# Calculated band gaps for crystals of space group P-3m1

The band gaps shown for these 10 crystals of space group P-3m1 come from rSCAN calculations run in GPAW. The crystal structures were relaxed with PBEsol beforehand. Unlike the other columns, the mean atomic mass follows directly from the formula.

```
crystal,band gap (eV),mean atomic mass (u)
Al3Cu,0.00,36.1
LiFeS2,0.00,31.7
LuGa2InO6,2.31,52.5
MgZn2O3,2.60,33.8
Sc2O3,3.95,27.6
AlGaCu2O4,1.67,36.0
AlGa2InO6,2.79,37.7
In2O3,1.27,55.5
La2O3,4.22,65.2
Al3Pt2,0.00,94.2
```

A mean band gap of 2.69 eV holds for the 7 crystals that contain oxygen, and one of 0.00 eV for the others. The mean atomic mass and the band gap vary here without a clear connection.